### Debye temperature, longitudinal speed of sound and volume per atom for a set of crystals of three elements

For 10 crystals of three elements, the Debye temperature, longitudinal speed of sound and volume per atom were calculated with SevenNet-l3i5+D3(BJ) in SevenNet 0.13.0, and the results are collected in the table. The mean atomic mass requires no calculation beyond the formula, so it is not a computed result.

| crystal | structure | elastic Debye temperature (K) | longitudinal speed of sound (km/s) | volume per atom (Å³) | mean atomic mass (u) |
|---|---|---|---|---|---|
| Si4SnC5 | R3m | 761 | 9.312 | 11.4 | 29.11 |
| Y3AlO6 | R3 | 511 | 6.767 | 12.7 | 38.97 |
| LiAsO3 | R-3c | 366 | 4.363 | 10.8 | 25.97 |
| Ti2SN2 | Cmc2_1 | 301 | 4.443 | 16.9 | 31.16 |
| La3YO6 | Pm | 273 | 4.847 | 15.6 | 60.16 |
| ZnCdSe2 | P-4m2 | 187 | 3.697 | 25.6 | 83.93 |
| AlIn3Sb4 | Cm | 161 | 3.385 | 33.5 | 107.31 |
| GaIn4Sb5 | I-4 | 157 | 3.242 | 33.7 | 113.78 |
| ZnHg5S6 | Pm | 156 | 3.260 | 24.8 | 105.06 |
| Al2GaBi3 | Imm2 | 127 | 2.877 | 32.4 | 125.10 |

Crystals with a higher longitudinal speed of sound tend to have a higher Debye temperature as well. One counterexample is La3YO6, whose longitudinal speed of sound of 4.847 km/s is higher than that of LiAsO3 (4.363 km/s), although its Debye temperature, 273 K, is lower than the 366 K of LiAsO3. Among these crystals, the Debye temperature is highest for Si4SnC5 and lowest for Al2GaBi3, at 761 K and 127 K respectively.